Table of maximum atomic spin moments for crystals that contain vanadium

The following 11 crystals that contain vanadium were calculated with r2SCAN in the unnamed code, and the table gives their maximum atomic spin moments. Structures were taken from a prior relaxation with PBEsol. The mean atomic mass is not a calculated quantity. It follows directly from the chemical formula.

```
crystal  structure  mean atomic mass (u)  max. spin moment of an atom (μB)
LuVCd         I4mm                   113                               2.7
VTe           Cmcm                    89                               2.2
ZrVSe4          Pc                    76                               1.4
VCo6Ge6     P6/mmm                    65                               2.1
TaVO4         Pnc2                    49                               1.5
NbVO4       I4_1md                    35                               1.4
RbV2O5        Pmmn                    33                               0.4
TiVFeO5       Amm2                    29                               3.5
KV2O5         Pmmn                    28                               0.4
NaV2O5        Pmmn                    26                               0.4
LiV2O5        Pmmn                    24                               0.4
```

Crystals with a higher mean atomic mass tend to have a larger maximum atomic spin moment as well, though not in every case. ZrVSe4 and TiVFeO5 do not follow this tendency. ZrVSe4 has the higher mean atomic mass (76 u against 29 u), but its maximum atomic spin moment (1.4 μB) is smaller than that of TiVFeO5 (3.5 μB). A mean maximum atomic spin moment of 1.1 μB is found for the 7 crystals that contain oxygen, and one of 2.1 μB for the rest.